**Minimum direct gaps of crystals that contain scandium**

The table below collects the minimum direct gaps for 6 crystals that contain scandium, computed with BLYP in SIESTA. For the structures, we used ones already relaxed with PBEsol, a separate method from the one used here. The mean atomic mass column isn't a calculated result, since it simply follows from the formula.

| crystal | structure | mean atomic mass (u) | minimum direct gap (eV) |
|---|---|---|---|
| Sc2CdSe4 | spinel | 74.03 | 0.6 |
| Sc3In2N5 | I4/mmm | 43.45 | 0.6 |
| Sc2GaN3 | P-6m2 | 33.61 | 0.8 |
| ScZnGaO4 | R3m | 34.87 | 2.6 |
| CaSc2ZrO6 | R32 | 31.72 | 3.2 |
| Sc2O3 | P-3m1 | 27.58 | 3.9 |

If we take just the 3 crystals that contain oxygen, their minimum direct gap averages 3.2 eV, against 0.7 eV for the other crystals. On the whole, minimum direct gap and mean atomic mass pull in opposite directions, in the sense that crystals whose minimum direct gap is larger mostly have a lower mean atomic mass. Take ScZnGaO4 and Sc2GaN3, though. The minimum direct gap of ScZnGaO4 is larger, 2.6 eV to 0.8 eV, but its mean atomic mass, at 34.87 u, is higher than the 33.61 u of Sc2GaN3.